Calculated values of band gap, density, formation energy and density of states near the Fermi level across crystals that contain magnesium

The table below collects the band gap, density, formation energy and density of states near the Fermi level for 10 crystals that contain magnesium. Every value comes from a PBE calculation carried out in VASP. Band gaps calculated with PBE are usually smaller than measured ones.

```
crystal     structure  band gap (eV)  density (g/cm³)  formation energy (eV/atom)  DOS within 0.2 eV of the Fermi level (states/eV per atom)
MgZn4GaOs2       R-3m           0.00           10.397                      0.2026                                                      0.399
MgAl        CsCl type           0.00            2.193                      0.0595                                                      0.372
Mg2InTl         F-43m           0.00            5.931                      0.0399                                                      0.404
MgAl2       CdI2 type           0.00            2.345                      0.0197                                                      0.366
MgBe4Au3           R3           0.00           10.192                     −0.1173                                                      0.196
MgZn2Ni        P4/mmm           0.00            6.065                     −0.1540                                                      0.404
Mg2Sn2As3         R3m           0.00            5.054                     −0.2109                                                      0.318
Li2MgPb       Heusler           0.00            5.127                     −0.2677                                                      0.266
MgPt4Sn         F-43m           0.00           14.070                     −0.3723                                                      0.706
MgCuS2          P-4m2           0.00            3.083                     −0.6957                                                      0.807
```

Among the crystals listed, the highest formation energy belongs to MgZn4GaOs2 (0.2026 eV/atom) and the lowest formation energy to MgCuS2 (−0.6957 eV/atom). In this table, the formation energy and the density of states near the Fermi level show no clear relation to each other.